# Layer spacing, mean nearest-neighbour distance and interlayer binding energy of sheets that contain germanium

Here we have 11 sheets that contain germanium, and for each one the table lists the layer spacing, mean nearest-neighbour distance and interlayer binding energy, all calculated with rev-vdW-DF2 in VASP.

| crystal | form | layer spacing (Å) | mean nearest-neighbour distance (Å) | binding energy of the two layers (J/m²) |
|---|---|---|---|---|
| GeBi2Te4 | turned 180°, Te over Te | 15.2511 | 3.03 | 0.180 |
| GeSb2Te3S | turned 180°, Te over Te | 14.5273 | 2.91 | 0.198 |
| GeBiSbS4 | parallel, S over S | 13.5757 | 2.68 | 0.201 |
| GeIBr | turned 180°, I over Ge | 6.6320 | 2.90 | 0.208 |
| GeSe | turned 180°, Ge over Ge | 4.4479 | 2.56 | 0.263 |
| Ge2BiSbSe5 | parallel, Se over Sb | 16.4694 | 2.82 | 0.287 |
| GeC | parallel, C over a hollow | 3.5391 | 1.87 | 0.303 |
| GeSb2Se4 | parallel, Se over Ge | 13.4397 | 2.79 | 0.306 |
| GeSb2Te4 | parallel, Te over Sb | 14.2294 | 2.98 | 0.312 |
| GeSb2S4 | turned 180°, S over Ge | 12.8282 | 2.66 | 0.318 |
| GeBiSbTe4 | turned 180°, Te over Ge | 14.1965 | 3.00 | 0.324 |

If we look down the interlayer binding energy column, GeBiSbTe4 has the highest interlayer binding energy, 0.324 J/m², while GeBi2Te4 has the lowest interlayer binding energy, 0.180 J/m². As for interlayer binding energy and layer spacing, I can't see a clear link between them in these numbers. A pair worth pointing out is GeC and GeSb2Se4, whose interlayer binding energy is nearly equal at 0.303 J/m² and 0.306 J/m² while their layer spacing clearly isn't, at 3.5391 Å and 13.4397 Å.